For 7 crystals of space group P3m1, the minimum direct gap, volume per atom and effective hole mass were calculated with SCAN. The calculations were done in VASP. The table shows the results. Unlike the other values, the mean atomic mass is not a result of the calculations. It is taken from the formula.

| crystal | minimum direct gap (eV) | mean atomic mass (u) | volume per atom (Å³) | hole mass (mₑ) |
|---|---|---|---|---|
| Al2BN3 | 5.02 | 18 | 8.9 | 0.79 |
| YAlO3 | 3.78 | 33 | 12.0 | 1.32 |
| In3BN4 | 0.38 | 51 | 13.2 | 0.17 |
| La2YScO6 | 4.10 | 51 | 14.3 | 2.85 |
| AlInP2 | 2.03 | 51 | 22.8 | 0.33 |
| AlGaInAs3 | 0.40 | 73 | 24.5 | 0.11 |
| Mg2PI | 2.88 | 52 | 25.1 | 0.45 |

Most crystals with a higher mean atomic mass also show a larger volume per atom. This does not have to hold for every pair. One exception can be seen when AlGaInAs3 is compared with Mg2PI. AlGaInAs3 has the higher mean atomic mass, 73 u against 52 u. But its volume per atom is smaller, 24.5 Å³ against 25.1 Å³. In3BN4 and Mg2PI have nearly the same mean atomic mass, 51 u and 52 u. Their volume per atom, however, is clearly different: 13.2 Å³ against 25.1 Å³.